### Computed mean nearest-neighbour distance and lattice parameter c of crystals of space group I4/mcm that contain tellurium

Listed here are 6 crystals of space group I4/mcm that contain tellurium together with their mean nearest-neighbour distance and lattice parameter c. The calculations used PET-OMat-S+D3(BJ) as implemented in UPET.

| crystal | mean nearest-neighbour distance (Å) | c (Å) |
|---|---|---|
| NaInTe2 | 2.994 | 7.1576 |
| NaAlTe2 | 2.832 | 6.7669 |
| NaScTe2 | 2.967 | 7.3574 |
| NaGaTe2 | 2.841 | 6.7403 |
| KAlTe2 | 2.852 | 6.8987 |
| KInTe2 | 3.039 | 7.3029 |

Of all entries, NaScTe2 has the largest lattice parameter c (7.3574 Å) and NaGaTe2 the smallest (6.7403 Å). As a rule, the entries with a larger mean nearest-neighbour distance are also those with a larger lattice parameter c. The trend does not hold for NaInTe2 and NaScTe2. Although the mean nearest-neighbour distance of NaInTe2 is larger (2.994 Å versus 2.967 Å), its lattice parameter c is smaller (7.1576 Å versus 7.3574 Å).